Results for point defects in crystals that contain aluminium: gap between filled and empty levels and maximum atomic spin moment

This table collects the gap between filled and empty levels and maximum atomic spin moment of 15 point defects in crystals that contain aluminium. The values come from PBE0 calculations carried out in VASP 6.6.1. All structures had been relaxed with r2SCAN before these calculations.

| crystal | crystal structure | defect | gap between filled and empty levels (eV) | max. spin moment of an atom (μB) |
|---|---|---|---|---|
| AlGa4InP6 | P3m1 | Fe-doped, cell of 36 atoms | 1.56 | 3.742 |
| GaAlN2 | P3m1 | Mn-doped, cell of 48 atoms | 1.98 | 3.680 |
| KAlSiO4 | P6_3 | Fe-doped, cell of 42 atoms | 2.10 | 3.451 |
| Sc3Al3WO12 | R3 | Al vacancy, cell of 37 atoms | 3.76 | 0.697 |
| BaAlBO3F2 | P-62c | 16.7% La | 1.57 | 0.643 |
| Al2SiO5 | P-1 | Cd-doped, cell of 32 atoms | 1.80 | 0.480 |
| Al4GaInAs6 | C222 | Sn-doped, cell of 24 atoms | 0.00 | 0.346 |
| GaAlP2 | P3m1 | Ga vacancy, cell of 35 atoms | 1.19 | 0.276 |
| Al3Sb2As | Imm2 | Al vacancy (next to 1 As and 3 Sb), cell of 29 atoms | 0.81 | 0.225 |
| ScAlO3 | R32 | Zn-doped, cell of 40 atoms | 0.00 | 0.165 |
| LuAlO3 | R3c | 25% Cd | 0.00 | 0.140 |
| AlIn3S6 | R3 | Hg-doped, cell of 30 atoms | 0.00 | 0.115 |
| AlGaIn3As5 | R3m | As vacancy (next to 1 Al and 3 In), cell of 29 atoms | 0.19 | 0.094 |
| Al4InAs2P3 | R3m | P vacancy (next to 3 Al and 1 In), cell of 29 atoms | 0.00 | 0.088 |
| AlP | Pa-3 | P vacancy, cell of 31 atoms | 0.00 | 0.056 |

The largest maximum atomic spin moment in the table belongs to Fe-doped AlGa4InP6 (3.742 μB), the smallest to the P vacancy in AlP (0.056 μB). A larger gap between filled and empty levels generally goes with a larger maximum atomic spin moment. Compare the As vacancy in AlGaIn3As5 and Sn-doped Al4GaInAs6. The gap between filled and empty levels is larger for the As vacancy in AlGaIn3As5 (0.19 eV) than for Sn-doped Al4GaInAs6 (0.00 eV), while the maximum atomic spin moment is smaller for the As vacancy in AlGaIn3As5 (0.094 μB) than for Sn-doped Al4GaInAs6 (0.346 μB). Fe-doped AlGa4InP6 and BaAlBO3F2 with 16.7% La have nearly the same gap between filled and empty levels, 1.56 eV and 1.57 eV, but clearly different maximum atomic spin moments, 3.742 μB and 0.643 μB.